The table lists the transverse speed of sound and estimated Vickers hardness of 7 crystals of space group Pmm2, calculated with PET-MAD-S 1.6 in UPET.

```json
[
  {"crystal": "AlGaAsN", "transverse speed of sound (km/s)": 3.51, "estimated Vickers hardness (GPa)": 8.95},
  {"crystal": "Al3Ga3AsP5", "transverse speed of sound (km/s)": 3.67, "estimated Vickers hardness (GPa)": 7.04},
  {"crystal": "Al5InAs6", "transverse speed of sound (km/s)": 3.01, "estimated Vickers hardness (GPa)": 5.59},
  {"crystal": "Al3InSbP3", "transverse speed of sound (km/s)": 3.15, "estimated Vickers hardness (GPa)": 5.37},
  {"crystal": "AlInAsP", "transverse speed of sound (km/s)": 2.85, "estimated Vickers hardness (GPa)": 5.20},
  {"crystal": "In4As3P", "transverse speed of sound (km/s)": 2.17, "estimated Vickers hardness (GPa)": 3.81},
  {"crystal": "AlGaIn2Sb4", "transverse speed of sound (km/s)": 2.10, "estimated Vickers hardness (GPa)": 3.51}
]
```

Broadly, a higher estimated Vickers hardness goes with a higher transverse speed of sound in this set. Compare AlGaAsN and Al3Ga3AsP5: AlGaAsN has the higher estimated Vickers hardness, 8.95 GPa against 7.04 GPa, yet its transverse speed of sound of 3.51 km/s is lower than the 3.67 km/s found for Al3Ga3AsP5.